Calculated bulk modulus, maximum zone-centre phonon frequency without LO shift, formation energy and Young's modulus, crystals of space group Cm

Calculations with PET-OMat-S in UPET gave the bulk modulus, maximum zone-centre phonon frequency without LO shift, formation energy and Young's modulus of 11 crystals of space group Cm, which are listed in the table.

```
crystal     bulk modulus (GPa)  max. phonon at Γ, no LO shift (cm⁻¹)  formation energy (eV/atom)  Young's modulus (GPa)
KSrAl2Au2                38.83                                252.69                      −0.355                  48.08
Hf4Te3S5                 38.12                                307.41                      −1.275                  59.00
Al5In3Sb8                43.73                                307.32                      −0.123                  59.71
Al5GaInAs7               62.71                                356.78                      −0.417                  92.40
Al4SbAs2P                64.30                                403.08                      −0.399                  93.16
Li2Pd7Pt7               171.37                                338.81                      −0.232                 156.85
Nb2W2As3P5              138.84                                372.50                      −0.398                 231.49
Nb2AsP                  172.01                                383.75                      −0.827                 244.65
Ta2AlCo8Ir              184.99                                347.03                      −0.246                 249.88
TiNb5C5                 227.52                                663.13                      −0.652                 355.52
WMo6C7                  350.29                                650.97                      −0.207                 571.44
```

- The highest maximum zone-centre phonon frequency without LO shift in the table belonged to TiNb5C5 (663.13 cm⁻¹), the lowest to KSrAl2Au2 (252.69 cm⁻¹).
- In most pairs of crystals, the one with the higher maximum zone-centre phonon frequency without LO shift also had the higher Young's modulus.
- An example that did not follow was Al4SbAs2P against Ta2AlCo8Ir. The maximum zone-centre phonon frequency without LO shift was 403.08 cm⁻¹ for Al4SbAs2P and 347.03 cm⁻¹ for Ta2AlCo8Ir, yet the Young's modulus of Al4SbAs2P (93.16 GPa) was lower than that of Ta2AlCo8Ir (249.88 GPa).
- A close match in maximum zone-centre phonon frequency without LO shift (663.13 cm⁻¹ for TiNb5C5, 650.97 cm⁻¹ for WMo6C7) did not carry over to the Young's modulus, which was 355.52 GPa and 571.44 GPa respectively.
- Averaged over the 5 crystals that contain aluminium, the maximum zone-centre phonon frequency without LO shift was 333.38 cm⁻¹. For the remaining crystals the mean was 452.76 cm⁻¹.